# Density and band gap of crystals of space group C2

Calculations with r2SCAN+SOC in the unnamed code provide the density and band gap of 11 crystals of space group C2, which are given in the table below.

| crystal | density (g/cm³) | band gap (eV) |
|---|---|---|
| TiSiO4 | 2.2 | 4.122 |
| Li2ZnSiSe2S2 | 3.3 | 2.694 |
| ZnAg2SiSe2S2 | 4.9 | 1.231 |
| ZnCu2SiSe2S2 | 4.7 | 1.224 |
| Cd2SiGeAs2P2 | 4.8 | 1.160 |
| ZnAu2SiSe2S2 | 6.6 | 0.906 |
| ZnHg2Te3 | 7.6 | 0.776 |
| MgZnSi2Sb2As2 | 4.4 | 0.642 |
| Ga3In2As5 | 5.4 | 0.436 |
| Cu3Au2Sn | 12.8 | 0.000 |
| Ga3In2Sb5 | 5.6 | 0.000 |

- The highest density is found for Cu3Au2Sn and the lowest for TiSiO4.
- As the band gap increases, the density mostly decreases.
- Compare ZnAg2SiSe2S2 with MgZnSi2Sb2As2. The band gap is larger for ZnAg2SiSe2S2 (1.231 eV, against 0.642 eV), while the density of ZnAg2SiSe2S2 is higher (4.9 g/cm³, against 4.4 g/cm³).
- A mean density of 4.4 g/cm³ is found for the 7 crystals that contain silicon, compared with 7.8 g/cm³ for the rest.
- Consider the series ZnCu2SiSe2S2 4.7 g/cm³, ZnAg2SiSe2S2 4.9 g/cm³, ZnAu2SiSe2S2 6.6 g/cm³. Only one element differs from step to step, each time the next one down its group, and the density becomes larger at each step.